For 8 crystals of space group Fm-3m that contain bromine we computed the shear modulus and lattice parameter a with PBE in GPAW, and the results are collected in the table.

<table>
<tr><th>crystal</th><th>shear modulus (GPa)</th><th>a (Å)</th></tr>
<tr><td>Rb2SnBr6</td><td>4.59</td><td>10.9936</td></tr>
<tr><td>Rb2SeBr6</td><td>5.02</td><td>10.8543</td></tr>
<tr><td>Cs2CaZnBr6</td><td>10.72</td><td>11.1248</td></tr>
<tr><td>Cs2AlAgBr6</td><td>6.01</td><td>10.9434</td></tr>
<tr><td>Cs2InAgBr6</td><td>3.94</td><td>11.2114</td></tr>
<tr><td>Cs2SnBr6</td><td>4.04</td><td>11.2460</td></tr>
<tr><td>Cs2AgSbBr6</td><td>7.58</td><td>11.3729</td></tr>
<tr><td>Rb2CaZnBr6</td><td>10.21</td><td>11.0324</td></tr>
</table>

In this table the lattice parameter a and the shear modulus show no clear relation to each other.